**Lead-doped crystals that contain arsenic: maximum gap near the Fermi level and change in volume per atom**

This page lists the maximum gap near the Fermi level and change in volume per atom of 10 lead-doped crystals that contain arsenic. I calculated all values with PBEsol in GPAW.

```
crystal,crystal structure,defect,max. gap near the Fermi level (eV),change in volume (%)
AlIn2As3,Imm2,"Pb-doped, cell of 30 atoms",0.23,3.15
Al5B2As5P2,R3m,"Pb-doped, cell of 42 atoms",0.25,1.42
AlTlAsP,P3m1,"Pb-doped, cell of 36 atoms",0.28,0.46
Al4GaSb2As3,Imm2,"Pb-doped, cell of 30 atoms",0.32,2.54
AlInAsP,P3m1,"Pb-doped, cell of 36 atoms",0.34,2.21
Al2SbAs,R3m,"Pb-doped, cell of 28 atoms",0.37,2.33
Al3Ga4As7,R3m,"Pb-doped, cell of 42 atoms",0.41,2.12
Al2In3AsP4,Cm,"Pb-doped, cell of 30 atoms",0.69,1.41
Al6As5P,P3m1,"Pb-doped, cell of 36 atoms",0.77,2.18
Al2AsP,R3m,"Pb-doped, −1.2% biaxial strain in the (0001) plane, cell of 28 atoms",0.81,1.63
```

Between maximum gap near the Fermi level and change in volume per atom there is no clear pattern in this table. Of all entries, Pb-doped AlIn2As3 has the largest change in volume per atom, at 3.15 %, and Pb-doped AlTlAsP has the smallest, at 0.46 %.